# Computed minimum direct gaps for crystals of three elements

Using LDA in Quantum ESPRESSO 7.5, we calculated the minimum direct gaps of 9 crystals of three elements, and the results are collected in the table below. The structures used here come from an earlier relaxation with r2SCAN+D3(BJ), a different method from the one used for the values. Mean atomic masses come straight from the formulae rather than from the calculations.

```
crystal,mean atomic mass (u),minimum direct gap (eV)
ScHO2 (R-3m),19.49,4.316
ScHO2 (P2_1/m),19.49,4.112
ScHO2 (P6_3/mmc),19.49,4.020
ZrMo2O8 (P-3m1),37.37,3.180
AlBN2 (Pmm2),16.45,2.439
WSeS (P6_3mc),98.29,1.626
W5Se4S6 (Cm),95.16,1.349
ZrHfS4 (C2/m),66.33,0.796
In2SeS (P3m1),85.17,0.377
```

The minimum direct gap and the mean atomic mass pull in opposite directions for most of these crystals, a larger minimum direct gap generally coming with a lower mean atomic mass. One pair that breaks the pattern is ScHO2 (R-3m) and AlBN2. Although ScHO2 (R-3m) has a larger minimum direct gap (4.316 eV, compared with 2.439 eV for AlBN2), its mean atomic mass is higher (19.49 u, compared with 16.45 u).

The same thing happens with WSeS and ZrHfS4, whose minimum direct gaps are 1.626 eV and 0.796 eV respectively. Despite the larger minimum direct gap, WSeS ends up with a mean atomic mass of 98.29 u, which is higher than the 66.33 u of ZrHfS4. The minimum direct gap spans the range from 0.377 eV for In2SeS to 4.316 eV for ScHO2 (R-3m).